Table of transverse speed of sound and mean nearest-neighbour distance for crystals that contain phosphorus

The unnamed code was used to calculate the transverse speed of sound and mean nearest-neighbour distance of 13 crystals that contain phosphorus with PBEsol, and the results were entered in the table.

```
crystal            transverse speed of sound (km/s)  mean nearest-neighbour distance (Å)
Al4SbAsP2 (Cm)                                3.430                                2.414
AlIn5As2P4 (Cm)                               2.599                                2.484
AlGaIn4P6 (P3m1)                              2.854                                2.459
Al2In4SbAs4P (P1)                             2.423                                2.496
LaScP (I4/mmm)                                2.384                                2.879
AlIn5As2P4 (P3m1)                             2.496                                2.430
AlGa3InBP6 (P1)                               3.700                                2.212
Al7AsP6 (Cm)                                  4.178                                2.373
Ga3InB2P6 (C2)                                3.905                                2.121
GaSb3P4 (Cm)                                  2.307                                2.539
GaIn4As2P3 (Imm2)                             2.526                                2.526
B6PN5 (P31m)                                  9.427                                1.611
Al2AsP (Pmn2_1)                               3.723                                2.389
```

- The table showed a tendency for crystals of larger mean nearest-neighbour distance to have a lower transverse speed of sound.
- The tendency did not hold for AlIn5As2P4 (Cm) and AlIn5As2P4 (P3m1). With a larger mean nearest-neighbour distance (2.484 Å against 2.430 Å), AlIn5As2P4 (Cm) nevertheless had the higher transverse speed of sound of the two (2.599 km/s against 2.496 km/s).
- The 3 crystals that contain boron had a mean transverse speed of sound of 5.677 km/s, the others a mean of 2.892 km/s.
- The transverse speed of sound ranged from 2.307 km/s for GaSb3P4 to 9.427 km/s for B6PN5.